# Computed maximum atomic spin moment and mean nearest-neighbour distance for crystals of space group F-43m

These are calculated values, not measured ones: maximum atomic spin moment and mean nearest-neighbour distance for 9 crystals of space group F-43m, computed with PBEsol using Quantum ESPRESSO. The mean atomic mass follows from the formula alone and was not computed.

```
crystal     max. spin moment of an atom (μB)  mean atomic mass (u)  mean nearest-neighbour distance (Å)
MnInAgPd                                 3.9                  96.0                                 2.77
TiNiCuW                                  0.2                  88.5                                 2.59
MgSc4MnSe8                               4.1                  63.6                                 2.56
InCoNiCu                                 1.1                  74.0                                 2.55
Al4FeHgSe8                               3.2                  71.2                                 2.51
GaCoNiCu                                 0.8                  62.7                                 2.45
Ti4MnFeO8                                3.7                  30.7                                 1.98
ZnAl4CuO8                                0.6                  26.1                                 1.92
AlGaFe4O8                                3.6                  32.0                                 1.89
```

There is a tendency for the mean nearest-neighbour distance to be larger where the mean atomic mass is higher. InCoNiCu has a higher mean atomic mass than MgSc4MnSe8 (74.0 u vs. 63.6 u), yet the mean nearest-neighbour distance of InCoNiCu is smaller: 2.55 Å vs. 2.56 Å. The mean nearest-neighbour distance ranges from 1.89 Å for AlGaFe4O8 up to 2.77 Å for MnInAgPd.